Calculated Young's modulus and minimum optical phonon frequency of crystals of space group Cm that contain antimony

Listed here are 7 crystals of space group Cm that contain antimony with their Young's modulus and minimum optical phonon frequency, each obtained from a SevenNet-l3i5+D3(BJ) calculation in SevenNet.

```
crystal       Young's modulus (GPa)  min. optical phonon at Γ (cm⁻¹)
Sb6Te6Se2S                       44                            44.83
BiSb5Te7Se2                      41                            35.73
Bi2Sb2Te3Se3                     41                            35.37
Bi2Sb2Te5S                       41                            33.78
Bi2Sb4Te8Se                      43                            31.88
Bi5SbTe5Se4                      40                            30.47
Al2GaIn3Sb6                      38                            28.84
```

With some exceptions, the crystals whose Young's modulus is higher also show a higher minimum optical phonon frequency. For Bi2Sb4Te8Se and BiSb5Te7Se2, things go the other way: Bi2Sb4Te8Se leads in Young's modulus with 43 GPa against 41 GPa, but its minimum optical phonon frequency is lower, at 31.88 cm⁻¹ compared with 35.73 cm⁻¹.